We calculate the effective electron mass, lattice parameter c and lattice parameter b of 10 crystals of space group Ama2 that contain sulfur with r2SCAN, running VASP, and collect the results in this table.

```json
[
  {"crystal": "ZnCu2GeS4", "electron mass (mₑ)": 0.17, "c (Å)": 10.3984, "b (Å)": 7.4736},
  {"crystal": "Zn2GaAgS4", "electron mass (mₑ)": 0.18, "c (Å)": 11.1630, "b (Å)": 7.7204},
  {"crystal": "ZnIn2S4", "electron mass (mₑ)": 0.22, "c (Å)": 11.2031, "b (Å)": 7.7730},
  {"crystal": "Ga2HgS4", "electron mass (mₑ)": 0.24, "c (Å)": 10.6116, "b (Å)": 7.8041},
  {"crystal": "Mg2AlAgS4", "electron mass (mₑ)": 0.26, "c (Å)": 11.3104, "b (Å)": 7.8608},
  {"crystal": "In2CdS4", "electron mass (mₑ)": 0.22, "c (Å)": 11.2593, "b (Å)": 8.0839},
  {"crystal": "GaInCdS4", "electron mass (mₑ)": 0.23, "c (Å)": 10.3897, "b (Å)": 8.1726},
  {"crystal": "MgAg2SnS4", "electron mass (mₑ)": 0.18, "c (Å)": 11.2378, "b (Å)": 8.2226},
  {"crystal": "Sr2SnS4", "electron mass (mₑ)": 0.47, "c (Å)": 7.3032, "b (Å)": 10.4344},
  {"crystal": "Ga4TeSeS2", "electron mass (mₑ)": 0.46, "c (Å)": 10.9903, "b (Å)": 11.2005}
]
```

As a rule, though not without exceptions, the effective electron mass is larger where the lattice parameter b is larger. MgAg2SnS4 and Ga2HgS4 run against this tendency: MgAg2SnS4 has the larger lattice parameter b (8.2226 Å against 7.8041 Å), yet its effective electron mass is smaller (0.18 mₑ against 0.24 mₑ).

GaInCdS4 and Mg2AlAgS4 give another counterexample. Compared with Mg2AlAgS4, GaInCdS4 shows a larger lattice parameter b (8.1726 Å versus 7.8608 Å) together with a smaller effective electron mass (0.23 mₑ versus 0.26 mₑ). Sr2SnS4 has the largest effective electron mass in the table, at 0.47 mₑ, and ZnCu2GeS4 has the smallest, at 0.17 mₑ. The 3 crystals that contain zinc have a mean effective electron mass of 0.19 mₑ. The others average 0.29 mₑ.